## Calculated electron affinity, mean nearest-neighbour distance, ionisation energy and maximum atomic spin moment for single layers that contain chlorine

We use the unnamed code to calculate, with PBEsol, the electron affinity, mean nearest-neighbour distance, ionisation energy and maximum atomic spin moment of 9 single layers that contain chlorine. The table collects the results.

```
crystal     electron affinity (eV)  mean nearest-neighbour distance (Å)  ionisation energy (eV)  max. spin moment of an atom (μB)
MnCl2                          4.6                                 2.51                    6.12                              4.33
Cr2BrClO2                      4.7                                 2.10                    5.31                              2.38
CrClO                          4.9                                 2.08                    5.52                              2.38
NiHgCl4                        5.5                                 2.42                    6.73                              1.45
CdNiCl4                        5.5                                 2.42                    6.75                              1.46
MgNiCl4                        5.5                                 2.39                    6.72                              1.45
MnNiCl4                        5.6                                 2.40                    5.95                              4.29
Mn2NiPtCl8                     5.8                                 2.35                    5.84                              4.21
CuCl2                          6.3                                 2.26                    6.42                              0.49
```

On the whole, the crystals with the larger mean nearest-neighbour distance also have the higher ionisation energy. Compare MnCl2 and MgNiCl4. The mean nearest-neighbour distance of MnCl2 is larger, 2.51 Å against 2.39 Å, but its ionisation energy is lower: 6.12 eV against 6.72 eV. Splitting the table, we find a mean ionisation energy of 6.40 eV among the 5 crystals that contain nickel and 5.84 eV among the remaining ones.